Calculated Poisson's ratio, lattice parameter b and lattice parameter c of crystals of space group P1 that contain arsenic

This table summarizes Poisson's ratio, lattice parameter b and lattice parameter c of 6 crystals of space group P1 that contain arsenic, as computed at the PBEsol level with VASP 6.6.1.

| crystal | Poisson's ratio | b (Å) | c (Å) |
|---|---|---|---|
| Cd2GeSnAsP3 | 0.295 | 5.875 | 7.002 |
| Mg2AsP7 | 0.253 | 5.162 | 7.592 |
| Be2SiSnSb3As | 0.242 | 5.805 | 7.103 |
| Be2SiSnSb2As2 | 0.237 | 5.691 | 6.944 |
| Be2SiSnSbAs3 | 0.234 | 5.578 | 6.820 |
| Ta2SbAsO8 | 0.234 | 5.531 | 5.532 |

The data show a tendency for Poisson's ratio to be higher where lattice parameter c is larger. Compared with Cd2GeSnAsP3, Mg2AsP7 has a larger lattice parameter c (7.592 Å versus 7.002 Å) and yet a lower Poisson's ratio (0.253 versus 0.295). The 3 crystals that contain beryllium have a mean Poisson's ratio of 0.238, the others 0.261.